For 10 crystals of space group Cm, the table lists band gaps as calculated at the GLLB-SC level in GPAW 26.7.0. The geometries come from a prior relaxation with rev-vdW-DF2. The mean atomic mass needs no calculation. I derived it from the formula of each crystal. Whether all of these crystals can be made is not something these calculations show. Some of them exist only on paper.

| crystal | band gap (eV) | mean atomic mass (u) |
|---|---|---|
| Mg3GeO4 | 3.8 | 26.19 |
| ZnGeSn2O4 | 2.6 | 54.93 |
| MgZn2SnO4 | 2.3 | 42.22 |
| AlB2N3 | 5.3 | 15.10 |
| GeSnSb4Te8 | 0.2 | 121.37 |
| Mo2Te3S | 1.0 | 101.13 |
| GeSn3O4 | 2.6 | 61.59 |
| WMoTe4 | 1.3 | 131.70 |
| Mo4Te7S | 0.9 | 109.09 |
| WMoTe2Se2 | 1.2 | 115.49 |

Crystals with a larger band gap mostly have a lower mean atomic mass. The tendency does not hold for WMoTe4 and Mo4Te7S. Although WMoTe4 has the larger band gap, 1.3 eV compared with 0.9 eV, its mean atomic mass of 131.70 u is higher than the 109.09 u of Mo4Te7S. The band gap ranges from 0.2 eV for GeSnSb4Te8 to 5.3 eV for AlB2N3. Averaged over the 5 crystals that contain tellurium, the band gap is 0.9 eV. For the rest it is 3.3 eV.